Calculated band gaps for crystals of space group P6_3/mmc

Below you'll find 9 crystals of space group P6_3/mmc with their band gaps. These are calculated values. The method was LDA, run in ABINIT. Before these calculations, the structures were relaxed with rev-vdW-DF2. The mean atomic mass is simply taken from the composition.

| crystal | band gap (eV) | mean atomic mass (u) |
|---|---|---|
| C | 0.000 | 12 |
| BSb | 0.000 | 66 |
| BAs | 0.000 | 43 |
| BP | 0.000 | 21 |
| GeC | 0.400 | 42 |
| WS2 | 0.922 | 83 |
| PbSe | 1.031 | 143 |
| AlN | 1.819 | 20 |
| BN | 3.382 | 12 |

Band gap and mean atomic mass don't seem to be related here in any clear way.